**Point defects in crystals that contain selenium: computed maximum gap near the Fermi level and outward shift of the neighbours**

Listed are 7 point defects in crystals that contain selenium with their maximum gap near the Fermi level and outward shift of the neighbours, all calculated with PBE+D3(BJ) as implemented in GPAW.

| crystal | crystal structure | defect | max. gap near the Fermi level (eV) | mean outward shift of neighbours (Å) |
|---|---|---|---|---|
| Bi3Te2Se | P3m1 | Bi vacancy (site 2 of 6), cell of 35 atoms | 0.23 | −0.103 |
| Hf3Se5S | P3m1 | S-on-Se antisite (site 3 of 5), cell of 36 atoms | 0.30 | −0.026 |
| Ga8Se5S3 | Cm | Se vacancy (site 2 of 5), cell of 31 atoms | 0.34 | −0.235 |
| SnSeS | P3m1 | Se-on-Sn antisite (site 1 of 2), cell of 24 atoms | 0.64 | −0.020 |
| W2Se3S | P3m1 | S-on-Se antisite (site 3 of 3), cell of 24 atoms | 0.83 | −0.022 |
| Ga3InSe2S2 | P3m1 | S-on-Se antisite (site 2 of 2), cell of 32 atoms | 0.92 | −0.033 |
| Al2SeS | R3m | Al vacancy (next to 1 Al and 3 Se), cell of 27 atoms | 1.64 | −0.695 |

The table gives no sign of a systematic relation between maximum gap near the Fermi level and outward shift of the neighbours. The maximum gap near the Fermi level of the Al vacancy in Al2SeS, 1.64 eV, is the largest maximum gap near the Fermi level listed, while that of the Bi vacancy in Bi3Te2Se, 0.23 eV, is the smallest maximum gap near the Fermi level.